Band gaps across crystals that contain strontium

The table below lists the band gaps of 13 crystals that contain strontium, calculated with LDA in ABINIT 10.8.3. Before these calculations, all structures had been relaxed with PBEsol. The mean atomic mass needs no calculation, since the formula alone fixes it.

| crystal | mean atomic mass (u) | band gap (eV) |
|---|---|---|
| SrTiO3 (cubic perovskite) | 36.7 | 1.8 |
| Sr2ZrTiO6 (P4mm) | 41.0 | 1.9 |
| BaSrZrTiO6 (I-4) | 46.0 | 2.5 |
| SrLi2Ga2 (I4/mmm) | 48.2 | 0.0 |
| SrTi2PbO6 (I-42m) | 48.7 | 1.9 |
| SrSnO3 (cubic perovskite) | 50.9 | 1.2 |
| SrCl2 (fluorite) | 52.8 | 5.0 |
| BaSrZrHfO6 (F-43m) | 59.1 | 3.4 |
| Ba3SrTaNbO9 (P3m1) | 61.2 | 3.2 |
| SrHfO3 (P4mm) | 62.8 | 3.7 |
| Ba2SrCl6 (P-62m) | 63.9 | 4.1 |
| Sr2BrN (R-3m) | 67.3 | 1.8 |
| BaSrBrN (P2/m) | 79.7 | 1.1 |

SrCl2 has the largest band gap in the table, at 5.0 eV, and SrLi2Ga2 the smallest, at 0.0 eV. The band gap does not follow the mean atomic mass in any clear way here.